This entry collects band gap and electron affinity for 15 films with (11-20) faces. The values come from PBEsol calculations carried out in Quantum ESPRESSO.

| crystal | crystal structure | film | band gap (eV) | electron affinity (eV) |
|---|---|---|---|---|
| AlGa2P3(11-20) | P3m1 | 5.8 Å | 0.355 | 5.161 |
| AlInCO(11-20) | P3m1 | 3.4 Å | 0.472 | 4.630 |
| ZnSiN2(11-20) | R3m | 4.6 Å | 1.069 | 4.548 |
| GaBP2(11-20) | P3m1 | 3.5 Å | 1.212 | 4.386 |
| AlGa2AsP2(11-20) | P3m1 | 7.8 Å | 1.086 | 4.271 |
| MgZn2P2(11-20) | P-3m1 | 9.8 Å | 0.561 | 4.042 |
| ZnCd4Te5(11-20) | R3m | 9.1 Å | 1.478 | 3.792 |
| Zn4CdSeS4(11-20) | R3m | 5.8 Å | 2.117 | 3.773 |
| AlGa4As5(11-20) | R3m | 4.0 Å | 1.579 | 3.741 |
| GaAlN2(11-20) | – | 8 Å, Ga at the surface | 2.152 | 3.611 |
| ZnCdTe2(11-20) | P3m1 | 8.8 Å | 1.806 | 3.581 |
| LiGaO2(11-20) | R-3m | 5.8 Å | 2.571 | 3.485 |
| SnC(11-20) | wurtzite | 7.1 Å, H-capped | 2.618 | 2.149 |
| CuScO2(11-20) | P6_3/mmc | 8.0 Å | 2.120 | 2.091 |
| LaYO3(11-20) | P-3m1 | 7.6 Å | 2.748 | 1.384 |

Crystals with a larger electron affinity generally have a smaller band gap, though not without exception. GaBP2(11-20) and MgZn2P2(11-20) run against this trend. The electron affinity of GaBP2(11-20) is larger (4.386 eV versus 4.042 eV), while its band gap is larger (1.212 eV versus 0.561 eV). In terms of electron affinity, AlGa2P3(11-20) comes top with 5.161 eV and LaYO3(11-20) bottom with 1.384 eV. Crystals that contain phosphorus, of which there are 4, have a mean electron affinity of 4.465 eV. The rest average 3.344 eV.